**Films with (110) faces compared by density of states near the Fermi level and work function**

For 11 films with (110) faces we give the density of states near the Fermi level and work function. All values were computed with PBEsol using Quantum ESPRESSO.

```
crystal        crystal structure                     film  DOS within 0.2 eV of the Fermi level (states/eV per atom)  work function (eV)
ZrAlC2(110)               P4/mmm                   11.4 Å                                                      0.615               4.139
Cu2Au(110)                     –   8 Å, Au at the surface                                                      0.327               5.063
NiPtSiGe(110)               P4mm                    9.4 Å                                                      0.249               4.817
Ta(110)                        –  14 Å, Ta at the surface                                                      1.234               4.834
Co2Rh2Ru(110)             I4/mmm                    5.6 Å                                                      1.492               4.991
Hg(110)                   I4/mmm                   13.4 Å                                                      0.233               4.513
InN(110)               rock salt                    6.6 Å                                                      0.185               4.574
TiW6(110)                   C2/m                    4.3 Å                                                      1.062               4.558
TiH2(110)               fluorite                   10.8 Å                                                      0.528               3.252
TiTaVC3(110)                I4mm                    8.6 Å                                                      0.352               3.906
CdPtPb(110)         half-Heusler                    9.2 Å                                                      0.465               4.270
```

Cu2Au(110) has the largest work function in the table (5.063 eV) and TiH2(110) the smallest (3.252 eV). The work function and the density of states near the Fermi level appear unrelated for these crystals. Cu2Au(110) and Co2Rh2Ru(110) have nearly the same work function (5.063 eV and 4.991 eV) but clearly different densities of states near the Fermi level (0.327 states/eV per atom and 1.492 states/eV per atom). Averaged over the 3 crystals that contain titanium, the work function is 3.905 eV, against 4.650 eV for the rest.